## Films that contain tin compared by minimum direct gap, electron affinity, surface energy and ionisation energy

This brief covers 12 films that contain tin. For each, it gives minimum direct gap, electron affinity, surface energy and ionisation energy. The values come from PBE calculations run in CP2K.

| crystal | crystal structure | film | minimum direct gap (eV) | electron affinity (eV) | surface energy (J/m²) | ionisation energy (eV) |
|---|---|---|---|---|---|---|
| SnO2(100) | rutile | 7.2 Å | 1.29 | 6.88 | 1.1 | 8.1 |
| GeSnO4(010) | P2_1/c | 7.0 Å | 1.55 | 6.67 | 0.9 | 8.2 |
| SnSiO4(010) | Cmmm | 13.0 Å | 1.42 | 5.87 | 1.0 | 7.3 |
| SnS2(110) | I-42d | 8.7 Å | 1.58 | 5.01 | 0.5 | 6.6 |
| PtSnSe(001) | P2_13 | 6.4 Å | 0.82 | 4.60 | 0.4 | 5.3 |
| Si3Ge2Sn2C3(11-20) | R3m | 3.6 Å | 0.74 | 4.20 | 0.7 | 4.9 |
| Si3GeSnC3(11-20) | P3m1 | 3.4 Å | 0.73 | 4.14 | 0.6 | 4.9 |
| Si2Ge2SnC(010) | Cm | 3.7 Å | 0.98 | 3.94 | 0.6 | 4.7 |
| GeSnTeSe(11-20) | R3m | 4.2 Å | 1.09 | 3.85 | 0.2 | 4.8 |
| Sr2TiSnO6(100) | I4/m | 11.3 Å | 2.55 | 3.78 | 1.0 | 6.3 |
| Sn2SeS(11-20) | R-3m | 4.2 Å | 1.47 | 3.59 | 0.1 | 4.9 |
| MgSn2O3(010) | P2_1/m | 8.0 Å | 1.38 | 3.05 | 0.6 | 4.4 |

No crystal here exceeds GeSnO4(010) in ionisation energy, at 8.2 eV. None falls below MgSn2O3(010), at 4.4 eV. The trend is positive. A larger electron affinity usually comes with a higher ionisation energy. Si3Ge2Sn2C3(11-20) and Sr2TiSnO6(100) form an exception. Si3Ge2Sn2C3(11-20) has a larger electron affinity (4.20 eV against 3.78 eV). Its ionisation energy is lower all the same (4.9 eV against 6.3 eV). The 5 crystals that contain oxygen have a mean ionisation energy of 6.9 eV. The others average 5.2 eV.